### Ionisation energy and band gap of films with (11-20) faces

The table below lists the ionisation energy and band gap of 7 films with (11-20) faces. All values were calculated with PBE+D3(BJ) using CP2K. Before these calculations, the structures had been relaxed with another method, r2SCAN.

| crystal | crystal structure | film | ionisation energy (eV) | band gap (eV) |
|---|---|---|---|---|
| Ga2SbAs(11-20) | P3m1 | 10.6 Å | 4.8 | 0.81 |
| Cd2Hg2Te3Se(11-20) | R3m | 6.9 Å | 5.1 | 1.14 |
| AlGa4As5(11-20) | R3m | 4.0 Å | 5.2 | 1.72 |
| AlGa2AsP2(11-20) | P3m1 | 7.9 Å | 5.4 | 1.25 |
| Cd3Hg2Se2S3(11-20) | R3m | 4.3 Å | 5.6 | 1.77 |
| Mg2Hg2SeS3(11-20) | R3m | 8.4 Å | 6.1 | 1.66 |
| MgSe(11-20) | wurtzite | 8.4 Å | 6.3 | 2.90 |

Among the crystals in the table, MgSe(11-20) has the highest ionisation energy (6.3 eV), and Ga2SbAs(11-20) has the lowest ionisation energy (4.8 eV). If we compare the ionisation energy with the band gap, we see a general tendency for a higher ionisation energy to come with a larger band gap.

The tendency is not without exceptions. Compare AlGa2AsP2(11-20) with AlGa4As5(11-20): the ionisation energy of AlGa2AsP2(11-20), 5.4 eV, is higher than the 5.2 eV of AlGa4As5(11-20), and yet the band gap of AlGa2AsP2(11-20), 1.25 eV, is smaller than that of AlGa4As5(11-20), 1.72 eV. The mean ionisation energy is 5.8 eV for the 4 crystals that contain selenium, and 5.1 eV for those that do not.